Minimum direct gaps of crystals that contain antimony, calculated values

Using GPAW at the GLLB-SC level, I obtained the minimum direct gaps of 18 crystals that contain antimony, as listed below. The geometries come from a prior relaxation with PBEsol. Unlike the other columns, the mean atomic mass comes from the formula and not from any calculation.

| crystal | structure | minimum direct gap (eV) | mean atomic mass (u) |
|---|---|---|---|
| AlGa3Sb4 | P3m1 | 0.396 | 90.4 |
| AlIn2Sb3 | P3m1 | 0.651 | 103.7 |
| SrSbBr | Fdd2 | 0.790 | 96.4 |
| Ga8SbAs6P | Pmm2 | 0.850 | 72.5 |
| Al8Sb4AsP3 | R3m | 1.108 | 54.4 |
| Al2InSb3 | I-4m2 | 1.600 | 89.0 |
| Mg3Sb2 | Pn-3m | 1.622 | 63.3 |
| B4SbAs3 | Cm | 1.675 | 48.7 |
| AlSb | wurtzite | 1.913 | 74.4 |
| CuSbS2 | Pnma | 1.997 | 62.4 |
| BaMg2Sb2 | P-3m1 | 2.576 | 85.9 |
| KSbS2 | C2/c | 2.639 | 56.2 |
| Li3Sb | P6_3/mmc | 2.703 | 35.6 |
| LiMgSb | half-Heusler | 3.052 | 51.0 |
| Na3SbS4 | I-43m | 3.544 | 39.9 |
| PbSb2O6 | P-31m | 3.775 | 60.7 |
| TaNbSb2O10 | Pm | 4.043 | 48.4 |
| Cs2AgSbF6 | Fm-3m | 5.049 | 60.9 |

The minimum direct gap ranges from 0.396 eV for AlGa3Sb4 up to 5.049 eV for Cs2AgSbF6. The mean atomic mass and the minimum direct gap tend to move in opposite directions: where the mean atomic mass is higher, the minimum direct gap is mostly smaller. I note an exception in BaMg2Sb2 and Al8Sb4AsP3: BaMg2Sb2 has the higher mean atomic mass (85.9 u, against 54.4 u for Al8Sb4AsP3), while its minimum direct gap of 2.576 eV is larger than the 1.108 eV of Al8Sb4AsP3. The same happens for Cs2AgSbF6 and B4SbAs3. Of the two, Cs2AgSbF6 has the higher mean atomic mass (60.9 u, compared with 48.7 u for B4SbAs3), and still its minimum direct gap, 5.049 eV, is larger than the 1.675 eV I get for B4SbAs3. The 5 crystals that contain aluminium have a mean minimum direct gap of 1.134 eV. For the others the mean is 2.640 eV.